### Crystals that contain iodine: calculated density, band gap and volume per atom

We calculated the density, band gap and volume per atom of 11 crystals that contain iodine with PBE in Quantum ESPRESSO 7.5. The table gives the values.

```
crystal	structure	density (g/cm³)	band gap (eV)	volume per atom (Å³)
Pb2SbI	P4/mmm	7.605	0.0	36.2
Au2IBr	R3m	7.607	0.0	32.8
K2TlAuI6	P4/mmm	4.661	0.0	44.2
TlAgI2	P4/mmm	7.071	0.7	33.2
In3I2Br	P-6m2	4.526	1.1	41.5
Cs4SnPb3I12	I4/m	4.610	1.3	50.3
Cs2RbPb3I9	P-3m1	4.500	1.5	52.0
Na3ScI6	Fm-3m	3.420	2.2	42.5
TlI	rock salt	6.124	2.2	44.9
Cs4PbI6	R-3c	4.163	3.4	54.4
NaI	rock salt	3.570	3.6	34.9
```

Au2IBr gave the highest density of all the crystals listed (7.607 g/cm³), and Na3ScI6 gave the lowest density (3.420 g/cm³). Crystals with a larger band gap mostly had a lower density. The tendency did not hold for TlI and In3I2Br. Although the band gap of TlI was larger (2.2 eV, compared with 1.1 eV), its density came out higher (6.124 g/cm³, compared with 4.526 g/cm³). The tendency was also broken by TlAgI2 and K2TlAuI6. At 0.7 eV, the band gap of TlAgI2 was larger than the 0.0 eV of K2TlAuI6, but the density of TlAgI2, at 7.071 g/cm³, was higher than the 4.661 g/cm³ found for K2TlAuI6.